# Calculated density, minimum optical phonon frequency and volume per atom for crystals of space group Pmm2

The table below lists the density, minimum optical phonon frequency and volume per atom of 8 crystals of space group Pmm2, calculated with MACE-MPA-0 in MACE.

| crystal | density (g/cm³) | min. optical phonon at Γ (cm⁻¹) | volume per atom (Å³) |
|---|---|---|---|
| ScTaPb2O6 | 8.62 | -75.1 | 14.176 |
| In3Ni3Sn2 | 7.56 | -72.4 | 20.814 |
| Nb2S5 | 3.58 | -71.4 | 22.939 |
| Ta2WSi4Ge | 9.83 | -59.6 | 15.434 |
| Al2Cd3Pt3 | 11.18 | 45.0 | 18.124 |
| Zn4Te2SeS | 5.05 | 50.9 | 25.812 |
| InBSbP | 5.42 | 61.0 | 21.331 |
| MnFe2Co4Ni5 | 8.55 | 107.0 | 11.258 |

Reading down the density column, the highest value is that of Al2Cd3Pt3, 11.18 g/cm³, and the lowest value is that of Nb2S5, 3.58 g/cm³. The volume per atom and the density tend to run in opposite directions: where the volume per atom is larger, the density is usually lower.

Compare Al2Cd3Pt3 and MnFe2Co4Ni5: the volume per atom is 18.124 Å³ for Al2Cd3Pt3 and 11.258 Å³ for MnFe2Co4Ni5, so Al2Cd3Pt3 has the larger volume per atom. Its density, however, is higher: 11.18 g/cm³ against 8.55 g/cm³. Why is Al2Cd3Pt3 denser than MnFe2Co4Ni5 despite its larger volume per atom? Its atoms are heavier on average (122.05 u against 57.99 u), and density is mean atomic mass over volume per atom. A phonon frequency reported as negative in the table is an imaginary frequency. We conclude that the structure cannot be stable in the form considered.